Table: surface energy and band gap for films with (100) faces that contain arsenic

Each row of the table is one of 10 films with (100) faces that contain arsenic. The surface energy and band gap are given for each. The calculations used PBEsol and were run in VASP.

| crystal | crystal structure | film | surface energy (J/m²) | band gap (eV) |
|---|---|---|---|---|
| Ga3SbAs2(100) | C2 | 18.5 Å | 0.60 | 0.555 |
| AlGa4As5(100) | Imm2 | 8.1 Å | 0.72 | 0.970 |
| SrAg2As2(100) | P4/nmm | 11.0 Å | 0.77 | 0.000 |
| BaNi2As2(100) | I4/mmm | 6.1 Å | 0.91 | 0.000 |
| LaNi2As2(100) | P4/nmm | 4.2 Å | 1.07 | 0.000 |
| MoAs2(100) | C2/m | 3.9 Å | 1.36 | 0.000 |
| ZrHfAs4(100) | Pmn2_1 | 7.3 Å | 1.42 | 0.000 |
| ScVAlAs(100) | Pmn2_1 | 7.5 Å | 1.43 | 0.000 |
| ZrCuSiAs(100) | P4/nmm | 5.5 Å | 1.91 | 0.000 |
| MnAs(100) | Pnma | 8.1 Å | 2.08 | 0.000 |

Start with the extremes. MnAs(100) has the highest surface energy in the table, at 2.08 J/m². Ga3SbAs2(100) has the lowest, at 0.60 J/m². Now compare surface energy and band gap. Crystals with a higher surface energy mostly have a smaller band gap. This is a tendency, not a strict rule. Not every pair follows the trend. For AlGa4As5(100) the surface energy is 0.72 J/m² and the band gap is 0.970 eV. For Ga3SbAs2(100) they are 0.60 J/m² and 0.555 eV. So AlGa4As5(100) has the higher surface energy, but its band gap is larger.